# Crystals that contain platinum compared by maximum zone-centre phonon frequency without LO shift and bulk modulus

We calculate the maximum zone-centre phonon frequency without LO shift and bulk modulus of 11 crystals that contain platinum with MACE-MPA-0, using MACE, and collect the results in the table below.

| crystal | structure | max. phonon at Γ, no LO shift (cm⁻¹) | bulk modulus (GPa) |
|---|---|---|---|
| AgPt3 | Cu3Au type | 176.55 | 186 |
| PtSb2 | Pa-3 | 176.81 | 93 |
| PdPt | P4/mmm | 190.04 | 204 |
| NbNiPt | Imm2 | 195.04 | 218 |
| Mn2PtRuSb2 | Pmn2_1 | 200.50 | 70 |
| Fe2Ni3Pt3 | Pmmm | 227.44 | 213 |
| Fe2Ni3Pt | P4/mmm | 242.52 | 194 |
| Fe3Co2Pt | P4/mmm | 254.10 | 192 |
| MgScPtSi | P6_3mc | 331.86 | 123 |
| Co2Pt2SiGe3 | Pm | 392.66 | 156 |
| CoPtSi2 | Pmn2_1 | 422.48 | 192 |

The highest bulk modulus belongs to NbNiPt, with 218 GPa. At the other end, the bulk modulus of Mn2PtRuSb2 is lowest, with 70 GPa. The bulk modulus and the maximum zone-centre phonon frequency without LO shift show no clear relation in this table.